Here we collect 15 crystals of space group R3m. For each, the Young's modulus and transverse speed of sound were calculated with PET-OMAD-S, using UPET.

| crystal | Young's modulus (GPa) | transverse speed of sound (km/s) |
|---|---|---|
| ZnCdTeSe | 48.1 | 1.78 |
| AlIn4Sb5 | 55.4 | 1.99 |
| CdPbTeSe | 55.8 | 1.64 |
| Ge4SnTe2Se3 | 57.6 | 1.93 |
| SnPb4TeSe4 | 59.3 | 1.70 |
| Ga3InSb4 | 60.2 | 2.05 |
| Zn3CdTeSe3 | 61.4 | 2.05 |
| AlGaSbAs | 76.8 | 2.54 |
| Al2Ga5Sb3As4 | 80.8 | 2.53 |
| AlGa2In2P5 | 93.5 | 2.97 |
| Al4TeSeC2 | 94.1 | 3.05 |
| Ga5As2P2N | 103.5 | 2.84 |
| TiSiC2 | 184.8 | 4.42 |
| B5SbAsP3 | 251.8 | 4.91 |
| TaNbVC2 | 289.2 | 3.36 |

TaNbVC2 has the highest Young's modulus of the table, 289.2 GPa. At the other end is ZnCdTeSe, with 48.1 GPa. There is a general tendency for the Young's modulus to be higher in crystals whose transverse speed of sound is higher. An exception appears with AlIn4Sb5 and SnPb4TeSe4. The Young's modulus of AlIn4Sb5 is lower (55.4 GPa, against 59.3 GPa for SnPb4TeSe4), even though AlIn4Sb5 has the higher transverse speed of sound (1.99 km/s, against 1.70 km/s). The 3 crystals that contain carbon have a mean Young's modulus of 189.4 GPa, while the others have a mean of 83.7 GPa.